The table that follows reports the surface energy, minimum direct gap and ionisation energy of 10 films that contain indium, each calculated with PBEsol in PySCF.

```
crystal          crystal structure    film  surface energy (J/m²)  minimum direct gap (eV)  ionisation energy (eV)
Al2InAs3(100)                I-4m2   8.2 Å                   0.68                     1.39                    5.17
Al2InSbAs2(010)               Imm2   4.2 Å                   0.53                     0.98                    4.64
InAlSb2(11-20)                 R3m   9.0 Å                   0.48                     0.99                    4.69
In2SbAs(11-20)                 R3m   6.7 Å                   0.47                     0.50                    4.66
InAs(11-20)               wurtzite  12.9 Å                   0.47                     0.68                    4.94
InS(001)                      Pnnm   7.9 Å                   0.40                     1.34                    5.63
In2TeS(100)                 Pmn2_1   8.4 Å                   0.32                     1.17                    5.31
AgInTe2(11-20)                P3m1   6.8 Å                   0.21                     0.81                    5.06
InSe(001)                     Pnnm   4.1 Å                   0.14                     1.26                    5.31
InAuTe2(11-20)                P3m1   9.1 Å                   0.11                     0.90                    4.73
```

As a rule, though not without exceptions, a higher ionisation energy goes along with a larger minimum direct gap in this set. Compare InAs(11-20) with Al2InSbAs2(010). The ionisation energy is higher for InAs(11-20) (4.94 eV against 4.64 eV), but the minimum direct gap of InAs(11-20) is smaller (0.68 eV against 0.98 eV). The mean ionisation energy is 4.66 eV among the 3 crystals that contain antimony and 5.16 eV among the rest.